For 8 crystals of space group Fm-3m, we collect here the net spin moment per atom and formation energy as obtained from PBE+U calculations carried out in VASP. Unlike the other columns, the mean atomic mass is fixed by the formula and needs no calculation.

```
crystal	net moment per atom (μB)	mean atomic mass (u)	formation energy (eV/atom)
Eu3Cd8Pd4	1.46	118.7	-0.42
CsTl2FeF6	0.50	71.2	-2.45
Rb2NiCuF6	0.10	40.7	-2.47
Ca2GdBiO6	0.70	54.2	-2.56
Cs2InNiF6	0.12	55.3	-2.61
Cs3FeF6	0.50	56.9	-2.93
Ba2TaFeO6	0.00	60.7	-3.05
Hf3CoO4F6	0.00	55.2	-3.61
```

In most cases, a crystal with a larger net spin moment per atom than another also has a higher formation energy. An example of an exception is provided by Cs3FeF6 and Rb2NiCuF6. The net spin moment per atom is larger for Cs3FeF6 (0.50 μB) than for Rb2NiCuF6 (0.10 μB), but the formation energy is lower for Cs3FeF6, at -2.93 eV/atom against -2.47 eV/atom. Averaged over the 5 crystals that contain fluorine, the net spin moment per atom is 0.24 μB, while the remaining crystals average 0.72 μB.